The mean nearest-neighbour distance and work function of 13 films with (0001) faces that contain tin are given in the table. All of them were obtained from calculations with PBEsol in Quantum ESPRESSO.

```
crystal,crystal structure,film,mean nearest-neighbour distance (Å),work function (eV)
Ni3Sn(0001),P6_3/mmc,6.3 Å,2.524,4.8
Mn3Sn(0001),P6_3/mmc,6.4 Å,2.532,4.6
SnBi(0001),–,"8 Å, Sn at the surface",2.959,4.3
Fe3Sn(0001),P6_3/mmc,6.4 Å,2.493,4.7
CdMo6Sn(0001),–,"9 Å, Cd at the surface",2.658,5.0
SnPb(0001),–,"12 Å, Sn at the surface",3.322,4.2
CrSn2(0001),P6_422,7.4 Å,2.827,4.2
Mo3Sn(0001),–,"9 Å, Sn at the surface",2.659,4.6
Mo6SiSn(0001),–,"9 Å, Si at the surface",2.638,4.8
Ti3Sn(0001),P6_3/mmc,9.4 Å,2.776,4.4
RbLi2Sn9(0001),–,"8 Å, Li at the surface",2.940,3.4
Ti9InSn2(0001),–,"7 Å, Sn at the surface",2.842,4.3
GaMo6Sn(0001),–,"9 Å, Ga at the surface",2.646,4.9
```

The mean nearest-neighbour distance is largest for SnPb(0001) (3.322 Å) and smallest for Fe3Sn(0001) (2.493 Å). On the whole, the mean nearest-neighbour distance goes down as the work function goes up: where the work function is larger, the mean nearest-neighbour distance is mostly smaller. Compare CdMo6Sn(0001) with Fe3Sn(0001): the work function is 5.0 eV for CdMo6Sn(0001) and 4.7 eV for Fe3Sn(0001), so CdMo6Sn(0001) has the larger work function. Even so, its mean nearest-neighbour distance of 2.658 Å is larger than the 2.493 Å of Fe3Sn(0001).